The table lists the interlayer binding energy and layer spacing of 8 sheets that contain selenium, calculated with LDA in VASP 6.6.1.

| crystal | form | binding energy of the two layers (J/m²) | layer spacing (Å) |
|---|---|---|---|
| Bi2Te2Se | parallel, Te over Se | 0.11 | 10.913 |
| GaSe | turned 180°, Se over Se | 0.07 | 8.546 |
| MoSe2 | turned 180°, Se over a hollow | 0.16 | 6.482 |
| WSeS | turned 180°, S over a hollow | 0.15 | 6.381 |
| NbSe2 | turned 180°, Se over Nb | 0.27 | 6.310 |
| PtSe2 | parallel, Se over Se | 0.09 | 6.200 |
| NbSeS | turned 180°, Se over a hollow | 0.34 | 5.907 |
| PbSe | parallel, Pb over a hollow | 0.31 | 3.962 |

A higher interlayer binding energy usually goes together with a smaller layer spacing in this table. This does not hold for MoSe2 and PtSe2: MoSe2 has the higher interlayer binding energy of the two, 0.16 J/m² compared with 0.09 J/m², while its layer spacing of 6.482 Å is larger than the 6.200 Å of PtSe2. Of all crystals in the table, Bi2Te2Se has the largest layer spacing, at 10.913 Å. PbSe has the smallest, at 3.962 Å.